The volume per atom and formation energy in this table were calculated for 20 crystals of space group I-42m with PBEsol. The calculations were run in GPAW.

| crystal | volume per atom (Å³) | formation energy (eV/atom) |
|---|---|---|
| Ag3AsSe4 | 25.272 | -0.013 |
| Al4Sb3P | 26.656 | -0.213 |
| In4GeSb2Te | 33.154 | -0.094 |
| KYTi2O6 | 11.293 | -3.059 |
| NaLaHf2O6 | 13.232 | -3.262 |
| HfTi3O8 | 10.071 | -3.135 |
| VCu3Se4 | 20.322 | -0.294 |
| Tl2NiSnTe4 | 28.137 | -0.084 |
| AlAuHg2S4 | 23.019 | -0.411 |
| Al3InAs4 | 24.086 | -0.373 |
| In4AsP3 | 25.935 | -0.217 |
| ZrHf2GeO8 | 10.778 | -3.099 |
| Zr3TiS8 | 19.826 | -1.353 |
| MgHg3Te4 | 34.203 | -0.324 |
| In4GeSb2Se | 31.687 | -0.126 |
| LaYSc2O6 | 12.509 | -3.510 |
| Zr3TiO8 | 10.845 | -3.419 |
| TaW14Mo | 16.021 | 0.072 |
| GaIn3Te4 | 29.309 | -0.256 |
| Ga2CdSnAs4 | 25.364 | -0.184 |

Of all entries, LaYSc2O6 has the lowest formation energy at -3.510 eV/atom, and TaW14Mo the highest at 0.072 eV/atom. Where the volume per atom is larger, the formation energy is mostly higher as well.

For MgHg3Te4 (volume per atom 34.203 Å³, formation energy -0.324 eV/atom) and TaW14Mo (volume per atom 16.021 Å³, formation energy 0.072 eV/atom), the tendency fails: the larger volume per atom belongs to MgHg3Te4, yet its formation energy is lower. Averaged over the 6 crystals that contain oxygen, the formation energy is -3.247 eV/atom, compared with -0.276 eV/atom for the rest.